Formation energy, maximum zone-centre phonon frequency without LO shift and longitudinal speed of sound of crystals of space group Pnma

In this example, 13 crystals of space group Pnma are compared. Their formation energy, maximum zone-centre phonon frequency without LO shift and longitudinal speed of sound were calculated with MACE-MPA-0, using MACE.

| crystal | formation energy (eV/atom) | max. phonon at Γ, no LO shift (cm⁻¹) | longitudinal speed of sound (km/s) |
|---|---|---|---|
| CuBiTe2 | -0.156 | 152.99 | 2.8 |
| Ca3GeS | -1.133 | 247.56 | 5.0 |
| MgAgP | -0.281 | 279.32 | 4.5 |
| MnAsS | -0.258 | 290.69 | 3.1 |
| ZrTaSi | -0.738 | 356.24 | 5.6 |
| HfTaSi | -0.698 | 366.39 | 5.1 |
| TiTaSi | -0.585 | 400.78 | 5.9 |
| Nb3C2 | -0.361 | 517.65 | 6.8 |
| Co2NiB | -0.192 | 621.22 | 6.6 |
| YGaO3 | -2.854 | 636.87 | 6.9 |
| MgHfO3 | -3.278 | 746.52 | 6.4 |
| CdAl2O4 | -2.494 | 811.40 | 6.7 |
| SrGaBO4 | -2.599 | 1220.99 | 6.3 |

As a rule, crystals with a higher maximum zone-centre phonon frequency without LO shift are seen to have a higher longitudinal speed of sound as well, although there are exceptions. An exception to this tendency is formed by SrGaBO4 and Nb3C2. The maximum zone-centre phonon frequency without LO shift of SrGaBO4 is higher (1220.99 cm⁻¹ against 517.65 cm⁻¹), yet its longitudinal speed of sound (6.3 km/s) is lower than that of Nb3C2 (6.8 km/s).

Another exception is seen when MnAsS is compared with Ca3GeS. Although the maximum zone-centre phonon frequency without LO shift of MnAsS is higher (290.69 cm⁻¹ versus 247.56 cm⁻¹), the longitudinal speed of sound of MnAsS is lower, with 3.1 km/s against 5.0 km/s. A single element is replaced by the next one down its group in the series TiTaSi 5.9 km/s, ZrTaSi 5.6 km/s, HfTaSi 5.1 km/s. At each step, the longitudinal speed of sound falls.